Here you find 9 point defects in crystals that contain thallium with their density of states near the Fermi level, maximum shift of a host atom and defect formation energy, each calculated with PBEsol in VASP 6.6.1.

| crystal | crystal structure | defect | DOS within 0.4 eV of the Fermi level (states/eV per atom) | max. shift of a host atom (Å) | defect formation energy (eV) |
|---|---|---|---|---|---|
| Tl2Pt10AsP | Pmmm | Pt interstitial, cell of 29 atoms | 0.36 | 0.3 | 2.637 |
| Ba2LaTlCu2O7 | Pmm2 | Cu vacancy, cell of 25 atoms | 0.32 | 0.2 | 1.695 |
| Ti3TlC | Pm-3m | C vacancy, cell of 34 atoms | 0.91 | 0.0 | 2.723 |
| TlSbPBr | R3m | Sb vacancy, cell of 27 atoms | 0.24 | 0.1 | 1.571 |
| TlAuP2 | R3m | P-on-Tl antisite, cell of 28 atoms | 0.50 | 0.4 | -1.618 |
| MgTl | CsCl type | Tl interstitial, cell of 33 atoms | 0.39 | 0.9 | 2.138 |
| TlNi2S2 | I4/mmm | Tl-on-Ni antisite, cell of 25 atoms | 0.78 | 0.5 | 2.290 |
| Y3TlP4 | Pm-3m | Y vacancy, cell of 31 atoms | 0.26 | 3.1 | 5.277 |
| TlNi2Se2 | I4/mmm | Se-on-Tl antisite, cell of 25 atoms | 0.90 | 0.2 | 1.152 |

The maximum shift of a host atom is largest for the Y vacancy in Y3TlP4, at 3.1 Å, and smallest for the C vacancy in Ti3TlC, at 0.0 Å. In this table the maximum shift of a host atom does not follow the defect formation energy in any clear way.